**Crystals of three elements compared by degree of spin polarisation near the Fermi level, maximum atomic spin moment and formation energy**

Here are 9 crystals of three elements with their degree of spin polarisation near the Fermi level, maximum atomic spin moment and formation energy, all calculated with PBE in Quantum ESPRESSO.

| crystal | structure | degree of spin polarisation (%) | max. spin moment of an atom (μB) | formation energy (eV/atom) |
|---|---|---|---|---|
| InNiO3 | P4mm | 9.7 | 0.312 | -0.783 |
| VFeN2 | P-4m2 | 1.1 | 0.375 | -0.496 |
| MnCrB8 | C2/m | 29.4 | 0.571 | -0.290 |
| AlCo2Cu2 | I4/mmm | 65.6 | 0.757 | -0.044 |
| Al2Co2Cu | I4/mmm | 50.4 | 1.387 | -0.246 |
| HfCrN2 | P4/mmm | 27.0 | 2.498 | -1.092 |
| FeNi2Pt | R-3m | 66.1 | 2.775 | -0.032 |
| Mn3Fe5Pt2 | R-3m | 6.1 | 2.860 | 0.063 |
| CrGeTe2 | Pnnm | 97.6 | 3.711 | 0.004 |

I see a tendency for the formation energy to be higher in crystals whose maximum atomic spin moment is larger. HfCrN2 and MnCrB8 go against this: HfCrN2 has the larger maximum atomic spin moment (2.498 μB against 0.571 μB), yet its formation energy is lower, -1.092 eV/atom against -0.290 eV/atom. Of all the crystals here, Mn3Fe5Pt2 comes out with the highest formation energy (0.063 eV/atom), while HfCrN2 has the lowest (-1.092 eV/atom).